Results for crystals that contain silver: net spin moments per atom

Using VASP at the PBE level, we obtain the net spin moments per atom of 15 crystals that contain silver, listed in the table. We compute the mean atomic mass from the formula rather than from the simulations.

| crystal | net moment per atom (μB) | mean atomic mass (u) |
|---|---|---|
| Co10Ag3Pd (Pm) | 1.224 | 73 |
| Co5Ag2 (R-3m) | 1.201 | 73 |
| NbMn3Ag2C (Fd-3m) | 1.184 | 69 |
| CoAg (CsCl type) | 0.840 | 83 |
| CrAgSeS (R3m) | 0.750 | 68 |
| FeAg3 (Fm-3m) | 0.749 | 95 |
| CrNiAg4 (P6_222) | 0.666 | 90 |
| AlGaCo2Ag2O6 (Pmm2) | 0.507 | 44 |
| Hf2FeAgO6 (R3) | 0.500 | 62 |
| AgRh (P4/mmm) | 0.390 | 105 |
| Lu2MnAg5B2 (P4/mbm) | 0.377 | 97 |
| AlCoAg2 (Heusler) | 0.338 | 75 |
| FeAgGe4 (I4/mcm) | 0.000 | 76 |
| Mn3AgN (P-4m2) | 0.000 | 57 |
| V3Ag4Si6 (I4/mmm) | 0.000 | 58 |

For these crystals, knowing the mean atomic mass tells us little about the net spin moment per atom.